For 14 films that contain nickel, the table gives the mean nearest-neighbour distance and surface energy obtained from PBEsol calculations in VASP.

```
crystal         crystal structure    film  mean nearest-neighbour distance (Å)  surface energy (J/m²)
In3NiPd(11-20)               P3m1   8.9 Å                                 2.64                  1.041
SrNi2Ge2(100)              I4/mmm  12.4 Å                                 2.48                  1.199
Ni3Sn(10-10)             P6_3/mmc   9.1 Å                                 2.48                  1.584
Al2NiPt(100)                 P2_1   4.7 Å                                 2.43                  1.773
AlNi(110)               CsCl type   8.1 Å                                 2.43                  1.803
NiPd(100)                    C2/m  12.8 Å                                 2.50                  1.860
CoNiSiGe(001)              P2_1/m  11.7 Å                                 2.28                  1.940
Ni2Cu3(110)                I4/mmm   7.0 Å                                 2.43                  2.167
Ni4Pt(100)                   C2/m  10.8 Å                                 2.42                  2.314
NiSi(100)                    Pnma   5.1 Å                                 2.26                  2.383
TiNiSi(010)                  Pnma   3.6 Å                                 2.33                  2.526
TiNiGe(100)                  Pnma  12.4 Å                                 2.37                  2.537
FeNi3B2(110)                 Fmm2   5.4 Å                                 2.02                  2.795
Ni4W(110)                    I4/m   8.0 Å                                 2.45                  2.980
```

Crystals with a higher surface energy mostly have a smaller mean nearest-neighbour distance. Compare Ni4W(110) and CoNiSiGe(001). Although the surface energy of Ni4W(110) is higher (2.980 J/m² against 1.940 J/m²), its mean nearest-neighbour distance (2.45 Å) is larger than the 2.28 Å of CoNiSiGe(001). At 2.64 Å, the mean nearest-neighbour distance of In3NiPd(11-20) is the largest in the set. That of FeNi3B2(110), 2.02 Å, is the smallest.